In this exercise we look at 9 crystals of space group I-42d. Their density and lattice parameter a were calculated with PW91, using SIESTA 5.4.2, and are listed in the table.

| crystal | density (g/cm³) | a (Å) |
|---|---|---|
| MgSiN2 | 3.06 | 4.66 |
| AlCuTe2 | 5.02 | 6.13 |
| AlAgS2 | 3.77 | 5.79 |
| MgSiAs2 | 3.43 | 6.00 |
| GaAgTe2 | 5.59 | 6.45 |
| MgSiP2 | 2.20 | 5.78 |
| GaCuTe2 | 5.64 | 6.12 |
| AlAgTe2 | 5.09 | 6.45 |
| AlCuS2 | 3.37 | 5.36 |

For MgSiN2 4.66 Å, MgSiP2 5.78 Å, MgSiAs2 6.00 Å, where a single element moves down its group, the lattice parameter a rises every time. In most cases, a crystal with a higher density also has a larger lattice parameter a. GaCuTe2 goes against this tendency. Its density is higher than that of AlAgTe2 (5.64 g/cm³ against 5.09 g/cm³), yet its lattice parameter a, 6.12 Å, is smaller than the 6.45 Å of AlAgTe2. Averaged over the 4 crystals that contain tellurium, the lattice parameter a is 6.29 Å, compared with 5.52 Å for the rest. Compared with measurement, PW91 usually gives slightly larger volumes and therefore slightly lower densities.